Crystals of space group P4mm: density of states near the Fermi level, formation energy and mean nearest-neighbour distance

The table covers 6 crystals of space group P4mm. Its columns give the density of states near the Fermi level, formation energy and mean nearest-neighbour distance, computed with r2SCAN in VASP 6.6.1.

| crystal | DOS within 0.2 eV of the Fermi level (states/eV per atom) | formation energy (eV/atom) | mean nearest-neighbour distance (Å) |
|---|---|---|---|
| TiWSi2Ge2 | 0.316 | −0.18 | 2.6672 |
| Al5Ni3CuRu | 0.305 | −0.63 | 2.5091 |
| TiNbCN | 0.405 | −1.25 | 2.1601 |
| ZrTaNb2N4 | 0.406 | −1.33 | 2.2161 |
| NaTiO3 | 0.580 | −2.39 | 1.9598 |
| LiTiO3 | 0.483 | −2.44 | 1.9196 |

Compare the mean nearest-neighbour distance with the formation energy. In most cases the crystal whose mean nearest-neighbour distance is larger also has the higher formation energy. ZrTaNb2N4 and TiNbCN break the pattern. With 2.2161 Å against 2.1601 Å, ZrTaNb2N4 has the larger mean nearest-neighbour distance. Its formation energy of −1.33 eV/atom is lower than the −1.25 eV/atom of TiNbCN. The formation energy ranges from −2.44 eV/atom for LiTiO3 to −0.18 eV/atom for TiWSi2Ge2.